Effective hole mass, volume per atom and band gap of crystals of space group P-43m

In the table, 8 crystals of space group P-43m are given with their effective hole mass, volume per atom and band gap, which were obtained from r2SCAN calculations in the unnamed code.

| crystal | hole mass (mₑ) | volume per atom (Å³) | band gap (eV) |
|---|---|---|---|
| Mg4Cu4AsP3 | 0.25 | 16.64 | 0.9 |
| Ti4NiPt3Ge4 | 0.66 | 16.87 | 0.8 |
| AlGa3P4 | 0.26 | 20.34 | 1.9 |
| Hg3PbS4 | 1.42 | 28.22 | 0.8 |
| Y3ZnTlP4 | 0.81 | 30.19 | 1.2 |
| Hg3PbSe4 | 1.46 | 31.99 | 0.5 |
| Li3VTe4 | 1.12 | 35.63 | 1.1 |
| Cs3KNa4Se4 | 1.95 | 38.35 | 2.0 |

When the crystals are compared by volume per atom, those with the larger values are mostly found to have a larger effective hole mass too. This does not hold for every pair. AlGa3P4 has a larger volume per atom than Ti4NiPt3Ge4 (20.34 Å³ against 16.87 Å³), but a smaller effective hole mass (0.26 mₑ against 0.66 mₑ).

The 3 crystals that contain phosphorus have a mean effective hole mass of 0.44 mₑ, the others one of 1.32 mₑ. Among the listed crystals, the effective hole mass is largest for Cs3KNa4Se4, at 1.95 mₑ, and smallest for Mg4Cu4AsP3, at 0.25 mₑ.